**Band gap, density, formation energy and volume per atom of crystals that contain antimony**

The numbers below are calculated, not measured. They give band gap, density, formation energy and volume per atom for 9 crystals that contain antimony, from PBE+D3(BJ) runs in the unnamed code.

```
crystal,structure,band gap (eV),density (g/cm³),formation energy (eV/atom),volume per atom (Å³)
Sb4Te2Se3S,Pm,0.3,6.097,-0.20,27.5
BiSbS3,Cm,0.6,5.842,-0.38,24.3
NbSbS4,I-4,0.5,3.508,-0.46,27.1
SbI3Cl5F3,P1,1.3,3.362,-1.00,30.3
In2BiSb,P4mm,0.0,8.165,-0.01,28.5
InBiSb2Te6,R3m,0.0,6.987,-0.18,31.7
Bi3SbTe6,R-3m,0.2,7.600,-0.20,33.1
BiSb2I2Cl,Pmc2_1,0.0,6.026,-0.38,34.1
Al2B2SbN3,Pmm2,0.0,3.644,-0.13,13.6
```

There is a rough inverse trend. A larger band gap mostly comes with a lower formation energy. Sb4Te2Se3S and BiSb2I2Cl go against this. Sb4Te2Se3S has the larger band gap of the two (0.3 eV against 0.0 eV), but its formation energy is higher: −0.20 eV/atom against −0.38 eV/atom. The band gaps here are from PBE+D3(BJ), which usually puts them below measured values.